Table 1 lists the band gap, electron affinity and ionisation energy of 15 single layers that contain sulfur. I calculated all values with r2SCAN in GPAW. Before these calculations, I had relaxed all structures with PBE.

```
crystal         band gap (eV)  electron affinity (eV)  ionisation energy (eV)
ZrSnS4                  0.616                    6.33                    6.94
TiS2                    0.274                    5.79                    6.06
ZrS2                    1.528                    5.27                    6.80
Zr2Hf2Se3S5             1.106                    5.22                    6.33
ZrHf2S6                 1.593                    5.16                    6.76
HfS2                    1.655                    5.08                    6.73
Hf3SeS5                 1.405                    5.07                    6.47
Zr2Hf2Te3Se3S2          0.299                    5.03                    5.33
ZrHf2TeS5               0.360                    5.02                    5.38
HfSeS                   1.139                    5.01                    6.15
Hf6TeSeS10              0.976                    5.00                    5.98
MnBi2S4                 1.246                    4.68                    5.92
Mo3Se2S4                1.673                    4.25                    5.92
Sb2Te2S                 0.949                    4.23                    5.18
As2SeS2                 2.292                    3.69                    5.98
```

On the whole, the ionisation energy rises with the electron affinity: where the electron affinity is larger, the ionisation energy is mostly higher too. An exception is Zr2Hf2Te3Se3S2: its electron affinity of 5.03 eV is larger than that of As2SeS2 (3.69 eV), but its ionisation energy is lower, 5.33 eV compared with 5.98 eV.